Calculated mean nearest-neighbour distance and formation energy of crystals of space group R-3m

For 12 crystals of space group R-3m, the table reports mean nearest-neighbour distance and formation energy as obtained from calculations with PET-MAD-S 1.6. These calculations were carried out in UPET. The mean atomic mass is not a calculated result. It follows directly from the chemical formula.

```
crystal    mean atomic mass (u)  mean nearest-neighbour distance (Å)  formation energy (eV/atom)
GeBi2Te4                 143.00                               3.0269                        0.01
Sr2IN                     79.04                               2.8627                       -1.40
Ba2N                      96.22                               2.7574                       -0.62
TiGe                      60.25                               2.7523                       -0.33
Sc2GeSe                   60.38                               2.7223                       -1.42
Cd6As3P                   93.02                               2.7007                        0.02
V3BiSb                    96.71                               2.6854                       -0.03
Ti2Ge                     56.12                               2.5061                       -0.19
YNbC2                     51.46                               2.3331                       -0.57
Zr2Hf2CN3                 74.18                               2.2870                       -1.79
Zr2Mo2C3N                 53.05                               2.2157                       -0.56
ZrNb4C2N3                 52.89                               2.2083                       -1.05
```

Where the mean nearest-neighbour distance is larger, the mean atomic mass is usually higher as well. The trend does not hold for Sr2IN relative to V3BiSb. The mean nearest-neighbour distance is larger for Sr2IN (2.8627 Å) than for V3BiSb (2.6854 Å). The mean atomic mass of Sr2IN (79.04 u) is nonetheless lower than that of V3BiSb (96.71 u).